This table holds calculated formation energy and band gap for 18 crystals of space group I-4. The method was HSE06, and the unnamed program.

| crystal | formation energy (eV/atom) | band gap (eV) |
|---|---|---|
| Li2InBS4 | -0.96 | 4.14 |
| Zn2GaPN4 | -0.51 | 3.86 |
| Na2GaInS4 | -1.04 | 3.40 |
| K2GaInS4 | -1.09 | 3.32 |
| AlCu2BS4 | -0.72 | 3.02 |
| AlCu2BSe4 | -0.51 | 2.65 |
| SrCaTiPtO6 | -2.41 | 2.59 |
| HfZnCu2Se4 | -0.80 | 2.10 |
| GaAg2BSe4 | -0.37 | 1.92 |
| AlGaTe5 | -0.36 | 1.85 |
| Ga4SiGeS2 | -0.34 | 1.83 |
| GaInHgTe4 | -0.42 | 1.40 |
| MnCuAgSiTe4 | -0.32 | 1.31 |
| CdCuAgSiTe4 | -0.29 | 1.16 |
| ZnCuAgSiTe4 | -0.28 | 1.00 |
| In2AgAuS4 | -0.47 | 0.91 |
| MgCdPb2N4 | 0.45 | 0.26 |
| Cu2SiSnP4 | -0.04 | 0.00 |

- The largest band gap in the table is that of Li2InBS4, at 4.14 eV, and the smallest is that of Cu2SiSnP4, at 0.00 eV.
- The data indicate that a smaller band gap is usually found alongside a higher formation energy.
- An exception is found in Zn2GaPN4 and SrCaTiPtO6: the formation energy of Zn2GaPN4 is higher (-0.51 eV/atom against -2.41 eV/atom), but its band gap of 3.86 eV is larger than the 2.59 eV of SrCaTiPtO6.
- For the 5 entries that contain silicon, the mean band gap comes to 1.06 eV. The rest of the table averages 2.42 eV.